Crystals of space group Imm2 that contain sulfur and their lattice thermal conductivity at 300 K, mean nearest-neighbour distance and band gap

The table below lists 8 crystals of space group Imm2 that contain sulfur with their lattice thermal conductivity at 300 K, mean nearest-neighbour distance and band gap. All values were calculated with r2SCAN in the unnamed code.

```
crystal,lattice thermal conductivity at 300 K (W/(m K)),mean nearest-neighbour distance (Å),band gap (eV)
Zn2CdS3,13.3,2.3654,2.14
Al2Se2S,13.0,2.2821,2.75
Zn3TeSeS,12.1,2.4461,1.61
Ga2Se2S,10.2,2.3038,1.80
Cu2SnS3,6.4,2.3176,0.00
ZnCdHgS3,1.8,2.4500,1.05
BeHg2S3,1.5,2.2603,0.90
MgHg2S3,1.3,2.4878,0.94
```

Crystals with a higher lattice thermal conductivity at 300 K tend to have a larger band gap as well, though not in every case. An example that breaks the pattern: Cu2SnS3 (lattice thermal conductivity at 300 K 6.4 W/(m K), band gap 0.00 eV) and MgHg2S3 (lattice thermal conductivity at 300 K 1.3 W/(m K), band gap 0.94 eV). Although the lattice thermal conductivity at 300 K of Cu2SnS3 is higher, its band gap is smaller. Taking only the 3 crystals that contain selenium, the mean band gap comes to 2.05 eV. The rest of the table gives 1.01 eV.